Films with (11-20) faces, calculated ionisation energy, band gap, mean nearest-neighbour distance and surface energy

The table below lists the ionisation energy, band gap, mean nearest-neighbour distance and surface energy of 7 films with (11-20) faces, calculated with PBEsol in GPAW 26.7.0.

```
crystal	crystal structure	film	ionisation energy (eV)	band gap (eV)	mean nearest-neighbour distance (Å)	surface energy (J/m²)
Cs2O(11-20)	R-3m	10.3 Å	2.270	0.83	2.67	0.212
GeSn2Te2S(11-20)	P3m1	8.4 Å	4.644	0.60	2.70	0.286
TaSi3C4(11-20)	P3m1	6.3 Å	4.650	0.43	1.85	2.365
Ga3Sb2As(11-20)	P3m1	8.5 Å	4.691	0.68	2.55	0.546
NaBiS2(11-20)	R-3m	16.1 Å	4.809	1.44	2.69	0.517
AlBP2(11-20)	R3m	8.8 Å	5.105	0.39	2.04	0.793
Ca2TeSe(11-20)	R3m	4.7 Å	5.437	2.55	2.78	0.385
```

- Of the crystals in the table, Ca2TeSe(11-20) had the largest band gap (2.55 eV) and AlBP2(11-20) the smallest band gap (0.39 eV).
- On the whole, the mean nearest-neighbour distance tended to be larger where the band gap was larger.
- An exception to this was found in Cs2O(11-20) compared with GeSn2Te2S(11-20): 0.83 eV against 0.60 eV for the band gap, which is larger for Cs2O(11-20), but 2.67 Å against 2.70 Å for the mean nearest-neighbour distance, which is smaller for Cs2O(11-20).